Calculated density of states near the Fermi level, formation energy and volume per atom of crystals that contain hafnium

The table below lists the density of states near the Fermi level, formation energy and volume per atom of 18 crystals that contain hafnium, as calculated with PBE in the unnamed plane-wave code.

```
crystal             DOS within 0.2 eV of the Fermi level (states/eV per atom)  formation energy (eV/atom)  volume per atom (Å³)
HfW2 (cubic Laves)                                                      0.439                      −0.165                  18.4
HfTaSi2 (Pmmm)                                                          0.500                      −0.327                  16.7
ZrHfMo2Si4 (Pmm2)                                                       0.566                      −0.346                  16.5
Hf2TiMoSi4 (Pmm2)                                                       0.647                      −0.364                  16.4
HfTi3Si4 (Pmmm)                                                         0.551                      −0.493                  15.4
HfAu2 (I4/mmm)                                                          0.514                      −0.570                  18.8
HfNbSi2 (Pmc2_1)                                                        0.472                      −0.680                  16.3
HfTa2Nb2C5 (R3m)                                                        0.294                      −0.720                  11.5
HfTaC2 (P4/mmm)                                                         0.270                      −0.838                  11.8
Hf4CN2 (I-4m2)                                                          0.579                      −1.239                  13.7
HfCu2GeO4 (P-3m1)                                                       0.288                      −1.322                  14.0
Hf3TiC2N2 (P4mm)                                                        0.248                      −1.330                  11.7
ZrHf2Nb2N5 (Imm2)                                                       0.404                      −1.397                  11.5
Zr3HfCN3 (Amm2)                                                         0.273                      −1.557                  12.3
HfN (NiAs type)                                                         0.265                      −1.631                  11.8
HfRuPb2O6 (P4/mmm)                                                      0.302                      −1.674                  13.6
HfNbGeO6 (Imm2)                                                         0.101                      −2.286                  10.5
KHf2RuO6 (C2/m)                                                         0.398                      −2.325                  15.3
```

In general, the density of states near the Fermi level is higher where the volume per atom is larger. A counterexample is HfW2, whose volume per atom (18.4 Å³) is larger than that of Hf4CN2 (13.7 Å³) but whose density of states near the Fermi level (0.439 states/eV per atom) is lower than the value for Hf4CN2 (0.579 states/eV per atom). Averaged over the 5 crystals that contain silicon, the density of states near the Fermi level is 0.547 states/eV per atom. For the remaining crystals the mean is 0.337 states/eV per atom. A comparison of Hf4CN2 and HfRuPb2O6 shows that a similar volume per atom (13.7 Å³, 13.6 Å³) does not imply a similar density of states near the Fermi level (0.579 states/eV per atom, 0.302 states/eV per atom). The densities of states near the Fermi level range from 0.101 states/eV per atom for HfNbGeO6 to 0.647 states/eV per atom for Hf2TiMoSi4.